Values for lattice parameter c and volume per atom of 6 crystals of space group P2_1/m come from revPBE calculations run in SIESTA 5.4.2.

```
crystal,c (Å),volume per atom (Å³)
ZrHfTaN3,7.87,11.7
ZrHfNbN3,7.85,11.8
ZrHfRuN3,7.80,11.7
Al2Ni,6.60,13.8
CoNiSiGe,5.98,12.9
Cu2AgSn,5.85,16.8
```

Where the lattice parameter c is larger, the volume per atom is mostly smaller. Compare ZrHfNbN3 and ZrHfRuN3: the lattice parameter c of ZrHfNbN3 is larger (7.85 Å against 7.80 Å), while its volume per atom is larger (11.8 Å³ against 11.7 Å³). The lattice parameter c averages 7.84 Å over the 3 crystals that contain zirconium and 6.14 Å over the rest.

Expect slightly too large volumes from revPBE, and correspondingly slightly low densities.